Listed: band gap, ionisation energy and electron affinity of 8 films with (0001) faces, computed with WC in Quantum ESPRESSO. Prior to these calculations, all structures had been relaxed with PBE.

| crystal | crystal structure | film | band gap (eV) | ionisation energy (eV) | electron affinity (eV) |
|---|---|---|---|---|---|
| Lu2SO2(0001) | – | 12 Å, S at the surface | 2.25 | 7.22 | 4.98 |
| Lu2O3(0001) | – | 12 Å, O at the surface | 3.83 | 6.65 | 2.83 |
| Al2Rh4S9(0001) | – | 8 Å, Al at the surface | 0.79 | 6.07 | 5.28 |
| Lu2SeO2(0001) | – | 12 Å, Se at the surface | 0.99 | 5.98 | 4.99 |
| Si3N4(0001) | P6_3/m | 7.3 Å | 1.85 | 5.79 | 3.95 |
| In2Rh4S9(0001) | – | 8 Å, In at the surface | 0.97 | 5.34 | 4.37 |
| Rh2S3(0001) | – | 8 Å, Rh at the surface | 0.19 | 5.16 | 4.97 |
| HfC(0001) | P6_3/mmc | 4.6 Å | 0.88 | 3.88 | 3.00 |

- Lu2O3(0001) has the largest band gap in the table, at 3.83 eV. Rh2S3(0001) has the smallest, at 0.19 eV.
- A larger band gap mostly goes with a higher ionisation energy here.
- Against this trend, the ionisation energy of Si3N4(0001) (5.79 eV) is lower than that of Al2Rh4S9(0001) (6.07 eV), even though the band gap of Si3N4(0001) (1.85 eV) is larger than that of Al2Rh4S9(0001) (0.79 eV).
- Averaged over the 3 crystals that contain oxygen, the band gap is 2.36 eV. Over the remaining crystals it is 0.94 eV.